# The band gap and mean nearest-neighbour distance of crystals that contain zirconium

Calculations with TM in VASP 6.6.1 supplied the band gap and mean nearest-neighbour distance of the 18 crystals that contain zirconium shown in the table. The mean atomic mass is given by the composition alone and requires no calculation of the crystal.

| crystal | band gap (eV) | mean nearest-neighbour distance (Å) | mean atomic mass (u) |
|---|---|---|---|
| ZrSiO4 (I4_1/amd) | 4.73 | 1.716 | 30.6 |
| ZrHf3O8 (Amm2) | 4.47 | 2.062 | 62.9 |
| ZrSi3O8 (Cmmm) | 2.94 | 1.817 | 25.3 |
| Ba2ZrPbO6 (Fm-3m) | 2.48 | 2.276 | 66.9 |
| Ba2ZrTiO6 (P4mm) | 2.48 | 2.153 | 51.0 |
| Sr2ZrTiO6 (P4/mmm) | 1.95 | 2.148 | 41.0 |
| ZrTiPb2O6 (P4/mmm) | 1.73 | 2.153 | 64.9 |
| Zr2N2O (I4/mmm) | 1.72 | 2.045 | 45.3 |
| ZrGeO3 (cubic perovskite) | 1.36 | 2.225 | 42.4 |
| MgZrAlIr (F-43m) | 1.03 | 2.770 | 83.7 |
| ZrCo2Si2 (I4/mmm) | 0.00 | 2.354 | 53.1 |
| ZrTaSi (P4/nmm) | 0.00 | 2.734 | 100.1 |
| ZrV3CN3 (Amm2) | 0.00 | 2.038 | 37.3 |
| ZrN (rock salt) | 0.00 | 2.290 | 52.6 |
| ZrTiSi4 (Amm2) | 0.00 | 2.526 | 41.9 |
| Zr5Se4 (I4/m) | 0.00 | 2.770 | 85.8 |
| ZrNbN2 (P4/mmm) | 0.00 | 2.245 | 53.0 |
| ZrTaN2 (Pmma) | 0.00 | 2.238 | 75.0 |

In most pairs of crystals, the one whose mean atomic mass is higher also has the larger mean nearest-neighbour distance. ZrTiPb2O6 has a higher mean atomic mass than ZrTiSi4 (64.9 u against 41.9 u), yet its mean nearest-neighbour distance is smaller, at 2.153 Å against 2.526 Å.